Surface energy and mean nearest-neighbour distance: films with (001) faces that contain silicon

We calculated the surface energy and mean nearest-neighbour distance of 10 films with (001) faces that contain silicon with PBE, using VASP 6.6.1. The table collects the results.

```
crystal         crystal structure    film  surface energy (J/m²)  mean nearest-neighbour distance (Å)
TiCoSi(001)                  Pnma  10.3 Å                   2.69                               2.3628
TiPtSi(001)                  Pnma   7.4 Å                   2.20                               2.4937
WMo2Si6(001)                 C222   6.6 Å                   2.00                               2.5356
NiSi(001)                    Pnma  11.3 Å                   1.89                               2.2850
Co2SiGe(001)                 P2_1   9.1 Å                   1.82                               2.2951
WSiGe(001)                   Cmcm   4.6 Å                   1.79                               2.5517
CoIrSi2(001)                 P2_1  13.9 Å                   1.50                               2.3631
PtSi(001)                    Pnma  12.0 Å                   1.44                               2.4199
CoNi4Si10(001)               C2/m   8.1 Å                   1.43                               2.3162
RhSi(001)                   P2_13   7.1 Å                   1.36                               2.4359
```

In this table the surface energy and the mean nearest-neighbour distance show no clear relation. The mean nearest-neighbour distance ranges from 2.2850 Å for NiSi(001) up to 2.5517 Å for WSiGe(001).